### Maximum atomic spin moment and band gap on the k-point mesh calculated for crystals that contain oxygen

r2SCAN calculations with VASP were performed for 8 crystals that contain oxygen, and the resulting maximum atomic spin moment and band gap on the k-point mesh are given in the table. Prior to these calculations, all structures were relaxed with PBE+U. Gaps under 0.1 eV are given as zero. The mean atomic mass column is determined by the formula of each crystal, not by the calculations.

| crystal | structure | mean atomic mass (u) | max. spin moment of an atom (μB) | gap on the k-point mesh (eV) |
|---|---|---|---|---|
| VZnInO4 | P222_1 | 42.16 | 1.8 | 0.64 |
| Ca3Ti2VO9 | Cmcm | 27.39 | 0.9 | 0.33 |
| Sr2MnAs2O9 | C2/c | 37.43 | 2.9 | 0.61 |
| Sr3Fe2O5 | Immm | 45.45 | 3.5 | 1.18 |
| MnCoCuO4 | Cmcm | 34.49 | 3.4 | 0.00 |
| Ca6ScCo3O12 | R32 | 29.74 | 0.0 | 1.22 |
| Ba5Fe2RuO10 | I4/mmm | 58.86 | 3.8 | 0.00 |
| SrCa4Fe2O8 | I4/mmm | 32.51 | 2.8 | 1.05 |

Among the crystals listed, Ba5Fe2RuO10 exhibits the largest maximum atomic spin moment, at 3.8 μB, while Ca6ScCo3O12 exhibits the smallest, at 0.0 μB. Crystals with a larger maximum atomic spin moment tend to show a higher mean atomic mass as well. This tendency is not followed by MnCoCuO4 and VZnInO4. Although the maximum atomic spin moment of MnCoCuO4 is larger (3.4 μB against 1.8 μB), its mean atomic mass of 34.49 u is lower than the 42.16 u of VZnInO4.

It is not shown by such calculations that all of these crystals can be produced, and several are known only from theory.